**The band gaps of crystals that contain calcium**

Using VASP 6.6.1 and HSE06, we obtained the band gaps of 11 crystals that contain calcium, listed in the table that follows. The geometries used throughout were relaxed beforehand with PBE, a different method from the one used for the properties. The mean atomic mass in the table is not a calculated quantity. It follows directly from the chemical formula.

\begin{tabular}{lrrr}
\hline
crystal & structure & band gap (eV) & mean atomic mass (u) \\
\hline
Ca2TiSnO6 & Amm2 & 4.117 & 34.27 \\
SrCaZrTiO6 & I-4 & 4.304 & 36.28 \\
CaTiTeO2 & P4/mmm & 1.636 & 49.51 \\
CaTiSO2 & P4/mmm & 2.170 & 30.40 \\
CaMg2N2 & P-3m1 & 3.080 & 23.34 \\
Ca2ScNbO6 & I4/m & 4.740 & 31.40 \\
CaTiO3 & I4/mcm & 3.757 & 27.19 \\
CaS & P6\_3/mmc & 3.914 & 36.07 \\
CaCdPCl & Pmm2 & 0.628 & 54.73 \\
CaTiSeO2 & P4/mmm & 2.061 & 39.78 \\
BaCaHf2O6 & P4mm & 4.966 & 63.04 \\
\hline
\end{tabular}

The band gap is largest for BaCaHf2O6 (4.966 eV) and smallest for CaCdPCl (0.628 eV). The band gap and the mean atomic mass do not appear to be related in any systematic way here. For CaTiSO2 2.170 eV, CaTiSeO2 2.061 eV, CaTiTeO2 1.636 eV, which differ only in one element taken further down the same group, each step brings a decrease in the band gap. These results say nothing about whether every crystal here can be made. Some are known only from calculations.